**Maximum shift of a host atom and outward shift of the neighbours of gallium vacancies in crystals that contain gallium**

Listed: 11 gallium vacancies in crystals that contain gallium, with their maximum shift of a host atom and outward shift of the neighbours from PBE calculations in VASP.

```
crystal      crystal structure                                                defect  max. shift of a host atom (Å)  mean outward shift of neighbours (Å)
Ga2InAs3                  P3m1            Ga vacancy (site 2 of 2), cell of 23 atoms                          0.488                                -0.241
AlGaIn2N4                   Pm                          Ga vacancy, cell of 31 atoms                          0.419                                 0.351
Ga2SbAs                   Pmm2  Ga vacancy (next to 1 As and 3 Sb), cell of 23 atoms                          0.368                                -0.320
Ga4InSb5                   R3m            Ga vacancy (site 1 of 4), cell of 29 atoms                          0.318                                -0.301
Ga5InN6                     Pm            Ga vacancy (site 2 of 5), cell of 23 atoms                          0.271                                 0.235
Ga3AlAs4                  P3m1            Ga vacancy (site 1 of 3), cell of 31 atoms                          0.247                                -0.188
AlGa2N3                   P3m1            Ga vacancy (site 3 of 4), cell of 35 atoms                          0.232                                 0.231
ScGaN2                    Pmmn                          Ga vacancy, cell of 31 atoms                          0.180                                 0.118
Al3Ga2As3P2                 Cm   Ga vacancy (next to 1 As and 3 P), cell of 29 atoms                          0.156                                -0.067
Nb3Ga                    Pm-3n                          Ga vacancy, cell of 31 atoms                          0.148                                -0.019
GaAlN2                    R-3m                          Ga vacancy, cell of 27 atoms                          0.117                                 0.117
```

Outward shift of the neighbours and maximum shift of a host atom appear unrelated in these data.